The band gaps shown here were obtained from PBE calculations in VASP 6.6.1 for 9 crystals of space group Imm2. No calculation was needed for the mean atomic mass, as it was obtained from the formula of each crystal.

\begin{tabular}{lrr}
\hline
crystal & mean atomic mass (u) & band gap (eV) \\
\hline
HgTe & 164.09 & 0.02 \\
Pt9Rh7 & 154.76 & 0.00 \\
Al3Ga2As5 & 59.50 & 1.08 \\
RhN & 58.46 & 0.00 \\
Zn2Be3Se5 & 55.27 & 2.37 \\
GaF & 44.36 & 2.51 \\
Si5Ge & 35.51 & 0.59 \\
Mg2GeN3 & 27.21 & 0.00 \\
BP & 20.89 & 0.23 \\
\hline
\end{tabular}

Sorting the crystals by band gap did not bring them into any recognisable order of mean atomic mass.